Using VASP 6.6.1 with PBEsol, I calculated the mean nearest-neighbour distance, surface energy, band gap and work function of 11 films that contain magnesium, and these are the values.

```
crystal           crystal structure    film  mean nearest-neighbour distance (Å)  surface energy (J/m²)  band gap (eV)  work function (eV)
MgCd3(0001)                P6_3/mmc   7.5 Å                               3.0612                  0.579          0.000               4.075
MgGaNi2(110)                Heusler   8.3 Å                               2.4862                  1.343          0.000               4.273
MgMnGe(001)                  P4/nmm  12.9 Å                               2.5563                  0.913          0.000               3.569
MgAl(10-10)                    R-3m  10.5 Å                               2.8383                  0.869          0.000               3.668
LuMg(11-20)                 WC type   9.8 Å                               3.2100                  0.965          0.000               3.307
MgNiTe4(001)                 P2_1/c  10.0 Å                               2.5953                  0.301          0.000               4.566
Mg3Bi(111)               Cu3Au type  10.5 Å                               3.1842                  0.538          0.000               3.695
MgZrInRu(110)                  P4mm   9.3 Å                               2.7308                  1.499          0.000               4.166
MgAl2(10-11)                  P-3m1   5.1 Å                               2.7422                  0.794          0.000               3.998
Mg2ZnCdS4(11-20)               R-3m   5.5 Å                               2.5017                  0.953          0.000               4.696
LaMg3(110)                    Fm-3m  10.5 Å                               3.2047                  0.917          0.000               3.579
```

MgZrInRu(110) has the highest surface energy in the table (1.499 J/m²), and MgNiTe4(001) has the lowest surface energy (0.301 J/m²). Knowing the mean nearest-neighbour distance of a crystal here says little about its surface energy.